Results for sheets that contain sulfur: minimum direct gap and effective electron mass

This entry gives the calculated minimum direct gap and effective electron mass for 10 sheets that contain sulfur, obtained with LDA in GPAW with local orbitals. The geometries rest on a prior relaxation with r2SCAN+D3(BJ), a different method from the one used for the values.

\begin{tabular}{lrrr}
\hline
crystal & form & minimum direct gap (eV) & electron mass (mₑ) \\
\hline
GaIn3Se3S & single layer & 1.48 & 0.2 \\
Hf2Se3S & single layer & 0.56 & 0.3 \\
SnSeS & single layer & 1.36 & 0.3 \\
Sn2SeS3 & single layer & 1.13 & 0.3 \\
HfPtSe2S2 & single layer & 0.88 & 0.4 \\
MoS2 & 3 layers & 1.56 & 0.4 \\
W2TeSe2S & 2 layers & 0.76 & 0.4 \\
Hf2SnS6 & single layer & 1.40 & 0.5 \\
WMoTe2S2 & 2 layers & 1.21 & 0.5 \\
Mo2SeS3 & 2 layers & 1.21 & 0.5 \\
\hline
\end{tabular}

The minimum direct gap ranges from 0.56 eV for Hf2Se3S to 1.56 eV for MoS2. Knowing the effective electron mass of a crystal here says little about its minimum direct gap. A mean minimum direct gap of 1.05 eV holds for the 7 crystals that contain selenium, against 1.39 eV for the rest.